### Crystals that contain magnesium: calculated elastic constant C12 and Young's modulus

This table collects SevenNet-l3i5 results for the elastic constant C12 and Young's modulus of 14 crystals that contain magnesium. I performed the calculations with SevenNet 0.13.0. The mean atomic mass is taken from the formula of each crystal and does not come from the computations.

\begin{tabular}{lrrr}
\hline
crystal & C12 (GPa) & mean atomic mass (u) & Young's modulus (GPa) \\
\hline
Mg2SnPBr3 (P4/mmm) & 28.52 & 63 & 63 \\
Mg2PI (R3m) & 28.74 & 52 & 30 \\
Mg3Te2Se (P6\_3mc) & 29.21 & 68 & 36 \\
Mg2Zn3TeSe4 (R3m) & 34.13 & 69 & 47 \\
BaMg4Si3 (P4/mmm) & 34.58 & 40 & 59 \\
MgZnSe2 (R3m) & 35.11 & 62 & 45 \\
MgHgS2 (R3m) & 40.00 & 72 & 41 \\
MgSc3C (Pm-3m) & 50.11 & 34 & 111 \\
Mg2MnZnO4 (P4mm) & 72.07 & 29 & 169 \\
MgCd4O5 (P6\_3mc) & 82.45 & 55 & 62 \\
Mg4ZnO5 (R-3m) & 86.08 & 24 & 215 \\
MgZrZnRu (F-43m) & 101.20 & 70 & 52 \\
Mg3GaInO6 (R3m) & 103.44 & 32 & 135 \\
Mg2ZrTiO6 (P4/mmm) & 162.11 & 28 & 180 \\
\hline
\end{tabular}

I find the highest Young's modulus for Mg4ZnO5 and the lowest for Mg2PI, at 215 GPa and 30 GPa respectively. A higher mean atomic mass mostly goes along with a lower Young's modulus in this set. Compare MgZrZnRu and Mg2PI. The mean atomic mass of MgZrZnRu is higher (70 u against 52 u), but its Young's modulus is higher (52 GPa against 30 GPa), contrary to the tendency. Averaged over the 5 crystals that contain oxygen, the Young's modulus is 152 GPa. The remaining crystals average 54 GPa.